Here you find calculated density of states near the Fermi level and Fermi velocity for 11 crystals of space group R-3m that contain antimony. The method is PBE, and the program is GPAW. The mean atomic mass does not come from the calculations. You can get it from the formula alone.

| crystal | DOS within 0.2 eV of the Fermi level (states/eV per atom) | mean atomic mass (u) | mean Fermi velocity (×10⁵ m/s) |
|---|---|---|---|
| AlSb | 0.54 | 74.37 | 13.135 |
| Cd2SbCl | 0.28 | 95.51 | 6.756 |
| In2SbP | 0.49 | 95.59 | 7.866 |
| AuSbS2 | 0.28 | 95.71 | 6.313 |
| GaSb | 0.54 | 95.74 | 12.072 |
| HgSbS2 | 0.51 | 96.62 | 6.242 |
| In2SbAs | 0.55 | 106.58 | 7.983 |
| GaInSb2 | 0.60 | 107.02 | 8.760 |
| InSb | 0.60 | 118.29 | 11.205 |
| HgSbSe2 | 0.51 | 120.07 | 6.746 |
| AgSbTe2 | 0.23 | 121.21 | 6.302 |

Crystals with a higher Fermi velocity tend to have a higher density of states near the Fermi level as well. Take AlSb and GaInSb2. The Fermi velocity of AlSb is higher (13.135 ×10⁵ m/s vs. 8.760 ×10⁵ m/s), but its density of states near the Fermi level is lower (0.54 states/eV per atom vs. 0.60 states/eV per atom). This goes against the trend. 4 crystals in the table contain indium. Their mean density of states near the Fermi level is 0.56 states/eV per atom. For the others, the mean is 0.41 states/eV per atom.